Calculated with PBE in CP2K, the band gap and effective electron mass of 6 crystals of three elements are collected in the table below. The mean atomic mass comes from the chemical formula, not from the calculations.

```
crystal   structure  mean atomic mass (u)  band gap (eV)  electron mass (mₑ)
LuTaO4       Pmn2_1                 69.99          4.407               1.015
AlGa5N6        P31m                 38.30          2.067               0.186
AlGaSe3          Cc                 66.72          1.236               0.192
Al4SbAs3       Pmm2                 56.81          0.896               0.157
InBN2            Cm                 38.41          0.829               0.185
AlGa2As3         Cm                 65.20          0.439               0.038
```

The effective electron mass and the band gap mostly rise together across the table. Compare AlGaSe3 with AlGa5N6: the effective electron mass is 0.192 mₑ against 0.186 mₑ, while the band gap is 1.236 eV against 2.067 eV, so AlGaSe3 has the smaller band gap despite the larger effective electron mass. The largest band gap in the table belongs to LuTaO4, at 4.407 eV, and the smallest to AlGa2As3, at 0.439 eV.